Each row of the table below is one of 6 crystals of space group Pmm2. The columns give the volume per atom, lattice parameter c, minimum optical phonon frequency and formation energy, which we calculated with PW91 in SIESTA.

```
crystal    volume per atom (Å³)   c (Å)  min. optical phonon at Γ (cm⁻¹)  formation energy (eV/atom)
Cd4PTe2Br                33.746  6.3563                               23                      −0.388
SrSnS2                   26.767  4.2635                              −77                      −1.511
CuAg5Sn2                 18.816  5.2786                               50                       0.032
BaZr2SnO6                15.040  4.2636                               59                      −3.073
BaZr2PbO6                15.030  4.2443                               50                      −3.101
MnFe3                    10.283  4.2661                              166                       0.116
```

The minimum optical phonon frequency was highest for MnFe3 at 166 cm⁻¹ and lowest for SrSnS2 at −77 cm⁻¹. The minimum optical phonon frequency and the volume per atom tended to move in opposite directions. Crystals whose minimum optical phonon frequency was higher mostly had a volume per atom that was smaller. The trend breaks for Cd4PTe2Br and SrSnS2. Although the minimum optical phonon frequency of Cd4PTe2Br is higher (23 cm⁻¹, compared with −77 cm⁻¹ for SrSnS2), the volume per atom of Cd4PTe2Br is larger (33.746 Å³, compared with 26.767 Å³). Averaged over the 3 crystals that contain tin, the minimum optical phonon frequency was 11 cm⁻¹. Averaged over the others, it was 80 cm⁻¹.

Volumes from PW91 are usually a bit too large, which means the densities are usually a bit too low. In the table above, a negative phonon frequency stood for an imaginary frequency. Such a value showed that the structure was not stable in this form.